## Computed values of isotopically pure lattice thermal conductivity at 300 K and mean nearest-neighbour distance for crystals of space group R3m that contain sulfur

The table below lists the isotopically pure lattice thermal conductivity at 300 K and mean nearest-neighbour distance of 9 crystals of space group R3m that contain sulfur, as calculated with PET-OMat-S+D3(BJ) in UPET 0.3.1.

\begin{tabular}{lrr}
\hline
crystal & lattice thermal conductivity at 300 K, single isotopes (W/(m K)) & mean nearest-neighbour distance (Å) \\
\hline
Zn2BeS3 & 23 & 2.2052 \\
Zn3BeSeS3 & 18 & 2.2150 \\
ZnS & 38 & 2.3290 \\
MgZn2S3 & 16 & 2.3455 \\
Zn2HgS3 & 2 & 2.3615 \\
MgZn3SeS3 & 15 & 2.3669 \\
Zn3CdSeS3 & 11 & 2.3813 \\
Zn3HgSeS3 & 4 & 2.3836 \\
CdS & 11 & 2.5389 \\
\hline
\end{tabular}

A larger mean nearest-neighbour distance is usually accompanied by a lower isotopically pure lattice thermal conductivity at 300 K in this table. Not every crystal fits. CdS has a larger mean nearest-neighbour distance than Zn2HgS3 (2.5389 Å against 2.3615 Å), but a higher isotopically pure lattice thermal conductivity at 300 K (11 W/(m K) against 2 W/(m K)). The isotopically pure lattice thermal conductivity at 300 K is highest for ZnS, with 38 W/(m K), and lowest for Zn2HgS3, with 2 W/(m K).